For each of 6 crystals that contain phosphorus, the elastic constant C44, density, elastic constant C11 and estimated Vickers hardness were calculated using MACE-MPA-0 as implemented in MACE, and the results are collected in the following table.

```json
[
  {"crystal": "Ga3AsP2", "structure": "I-4m2", "C44 (GPa)": 52.07, "density (g/cm³)": 4.40, "C11 (GPa)": 139.58, "estimated Vickers hardness (GPa)": 6},
  {"crystal": "In8AsP7", "structure": "R3", "C44 (GPa)": 27.32, "density (g/cm³)": 5.06, "C11 (GPa)": 87.40, "estimated Vickers hardness (GPa)": 4},
  {"crystal": "AlIn3P3N", "structure": "P3m1", "C44 (GPa)": 29.03, "density (g/cm³)": 4.51, "C11 (GPa)": 130.77, "estimated Vickers hardness (GPa)": 5},
  {"crystal": "B4PN3", "structure": "P-43m", "C44 (GPa)": 139.38, "density (g/cm³)": 3.17, "C11 (GPa)": 308.98, "estimated Vickers hardness (GPa)": 16},
  {"crystal": "GaB2As2P", "structure": "P3m1", "C44 (GPa)": 42.20, "density (g/cm³)": 4.74, "C11 (GPa)": 167.28, "estimated Vickers hardness (GPa)": 8},
  {"crystal": "AlIn2P3", "structure": "I-4m2", "C44 (GPa)": 47.45, "density (g/cm³)": 3.95, "C11 (GPa)": 135.98, "estimated Vickers hardness (GPa)": 5}
]
```

There is a general tendency for the density to decrease as the elastic constant C44 increases. Ga3AsP2 and AlIn2P3 depart from this trend: Ga3AsP2 has the higher elastic constant C44 (52.07 GPa against 47.45 GPa), yet its density is higher (4.40 g/cm³ against 3.95 g/cm³). Of the crystals listed, 3 contain arsenic. Their density averages 4.73 g/cm³, whereas the remaining crystals average 3.88 g/cm³.